**Crystals of three elements: band gaps**

This table covers 10 crystals of three elements. It gives their band gaps, calculated with r2SCAN+rVV10. The program was VASP 6.6.1. Structures: relaxed first with PBE, a separate method. The mass column needs no calculation. The formula fixes it.

```
crystal,structure,band gap (eV),mean atomic mass (u)
Mg3ZnO4,Cmmm,3.9,25.29
LiTaO3,Pnma,2.9,47.18
SnSiO4,I4_1/amd,2.5,35.13
SrSnSe2,R-3m,1.3,91.07
Mn2HgTe3,Imm2,0.5,115.54
Hf3SnS8,P-4m2,0.0,75.89
CuSbTe2,R3m,0.0,110.13
ScMnCo,Amm2,0.0,52.94
Ga2Pt3Sn2,Cm,0.0,137.44
LaNi2Sn2,I4/mmm,0.0,98.74
```

The band gap and the mean atomic mass tend to move in opposite directions. A larger band gap usually comes with a lower mean atomic mass. Not every pair fits. For Mn2HgTe3 the band gap is 0.5 eV and the mean atomic mass is 115.54 u. For Hf3SnS8 they are 0.0 eV and 75.89 u. The mean atomic mass of Mn2HgTe3 is higher, although its band gap is larger.